We look at 15 crystals that contain oxygen in this table. The shear modulus and bulk modulus were calculated with rigid-ion Morse, using LAMMPS. Mean atomic mass comes straight from the chemical formula, not from the calculations.

| crystal | structure | mean atomic mass (u) | shear modulus (GPa) | bulk modulus (GPa) |
|---|---|---|---|---|
| MgGeO3 | Pnma | 29.0 | 125.91 | 219.3 |
| Sr2CaO3 | P-3m1 | 43.9 | 48.00 | 88.2 |
| MgZnSn2O6 | Cm | 42.3 | 36.57 | 91.1 |
| Mg2TiSiO6 | R-3 | 22.1 | 78.16 | 180.8 |
| TiZn2SiO6 | P4/mmm | 30.3 | 102.34 | 188.5 |
| ZnO | rock salt | 40.7 | 114.19 | 191.2 |
| ZrTi3O8 | Cmmm | 30.2 | 129.65 | 234.1 |
| CaO | rock salt | 28.0 | 65.91 | 120.1 |
| Mg4SiSnO8 | C2/m | 26.6 | 64.49 | 146.7 |
| Mg2GeSnO6 | Cm | 33.6 | 56.36 | 125.1 |
| SrCa3O4 | R-3m | 34.0 | 58.51 | 106.9 |
| Mg3ZnSn2O8 | Pm | 36.0 | 56.73 | 140.0 |
| Zr2GeSnO8 | P2/m | 41.8 | 122.19 | 253.5 |
| Mg2ZrTiO6 | R3 | 28.4 | 70.96 | 154.9 |
| Ba3CaTi4O12 | Im-3m | 41.8 | 86.45 | 165.4 |

The highest shear modulus belongs to ZrTi3O8 (129.65 GPa). The lowest shear modulus belongs to MgZnSn2O6 (36.57 GPa). In most cases a higher bulk modulus goes with a higher shear modulus. Take Mg2GeSnO6 and SrCa3O4. The bulk modulus of Mg2GeSnO6 is higher, 125.1 GPa against 106.9 GPa. But its shear modulus is lower, 56.36 GPa against 58.51 GPa.